Films that contain niobium: mean nearest-neighbour distance, work function and density of states near the Fermi level

For 18 films that contain niobium, the mean nearest-neighbour distance, work function and density of states near the Fermi level were calculated with PBEsol in GPAW. The values are given below.

| crystal | crystal structure | film | mean nearest-neighbour distance (Å) | work function (eV) | DOS within 0.2 eV of the Fermi level (states/eV per atom) |
|---|---|---|---|---|---|
| NbWO4(100) | P-42_1m | 4.9 Å | 1.91 | 4.61 | 0.45 |
| Nb2CN(11-20) | P3m1 | 6.5 Å | 1.98 | 3.81 | 0.54 |
| TaNbC2(11-20) | P-6m2 | 9.1 Å | 2.15 | 3.99 | 0.57 |
| TiNbSi2(010) | Cmmm | 6.7 Å | 2.57 | 3.92 | 0.82 |
| Ta2NbSi3Ge3(001) | C2 | 6.7 Å | 2.61 | 4.33 | 0.77 |
| ZrHfNbN3(110) | I4mm | 4.5 Å | 2.19 | 2.95 | 0.45 |
| TaNb(110) | CsCl type | 9.3 Å | 2.75 | 4.74 | 1.26 |
| ScNbSiGe(010) | Pmc2_1 | 5.2 Å | 2.53 | 4.25 | 0.93 |
| TaNbW(001) | – | 14 Å, Nb at the surface | 2.74 | 4.74 | 0.75 |
| NbInSi2(11-20) | R3m | 6.9 Å | 2.55 | 4.56 | 0.50 |
| Ta2NbW3(100) | – | 10 Å, Nb at the surface | 2.69 | 4.00 | 1.30 |
| TaNbAsP(100) | Imm2 | 6.7 Å | 2.47 | 4.81 | 0.52 |
| Nb2MoSi6(001) | C222 | 13.1 Å | 2.54 | 3.95 | 0.59 |
| NbRuO4(010) | Cmmm | 9.9 Å | 1.96 | 4.98 | 0.73 |
| Nb2WMo3(010) | Cmm2 | 9.0 Å | 2.69 | 4.63 | 0.80 |
| Nb2Al(11-20) | P6_3/mmc | 4.6 Å | 2.67 | 4.55 | 0.96 |
| HfTi2Nb3C6(100) | C2/m | 19.9 Å | 2.15 | 3.97 | 0.26 |
| NbMo(010) | Cmmm | 9.1 Å | 2.71 | 4.56 | 0.90 |

The density of states near the Fermi level ranges from 0.26 states/eV per atom for HfTi2Nb3C6(100) to 1.30 states/eV per atom for Ta2NbW3(100). The density of states near the Fermi level and the mean nearest-neighbour distance tend to increase together. ScNbSiGe(010) and TaNbW(001) run against this. ScNbSiGe(010) has the higher density of states near the Fermi level (0.93 states/eV per atom against 0.75 states/eV per atom), but its mean nearest-neighbour distance, 2.53 Å, is smaller than the 2.74 Å of TaNbW(001). Mean density of states near the Fermi level: 0.46 states/eV per atom for the 3 crystals that contain carbon, 0.78 states/eV per atom for all others.